## Computed lattice parameter a, maximum zone-centre phonon frequency without LO shift and density of crystals of space group P3m1 that contain oxygen

Below are lattice parameter a, maximum zone-centre phonon frequency without LO shift and density of 10 crystals of space group P3m1 that contain oxygen. They come from PBE calculations run in Quantum ESPRESSO.

| crystal | a (Å) | max. phonon at Γ, no LO shift (cm⁻¹) | density (g/cm³) |
|---|---|---|---|
| LuBiO3 | 3.690 | 468 | 10.106 |
| LaLuO3 | 3.754 | 517 | 8.209 |
| GaAgO2 | 3.199 | 701 | 6.235 |
| LaAgSeO | 4.247 | 282 | 5.915 |
| LaScO3 | 3.706 | 567 | 5.445 |
| Ga2CO | 3.336 | 637 | 5.431 |
| MgZn3O4 | 3.289 | 570 | 4.800 |
| ZnBeO2 | 2.967 | 826 | 4.626 |
| MgZn2O3 | 3.270 | 566 | 4.569 |
| LiYSO | 3.919 | 481 | 3.339 |

The maximum zone-centre phonon frequency without LO shift and the lattice parameter a tend to move in opposite directions. The tendency does not hold for LaLuO3 and LuBiO3. LaLuO3 has a higher maximum zone-centre phonon frequency without LO shift (517 cm⁻¹ vs. 468 cm⁻¹). Its lattice parameter a is nonetheless larger (3.754 Å vs. 3.690 Å). Ga2CO and MgZn2O3 are another exception. Ga2CO has the higher maximum zone-centre phonon frequency without LO shift, at 637 cm⁻¹ against 566 cm⁻¹. Yet its lattice parameter a is larger, at 3.336 Å against 3.270 Å. The maximum zone-centre phonon frequency without LO shift ranges from 282 cm⁻¹ for LaAgSeO to 826 cm⁻¹ for ZnBeO2.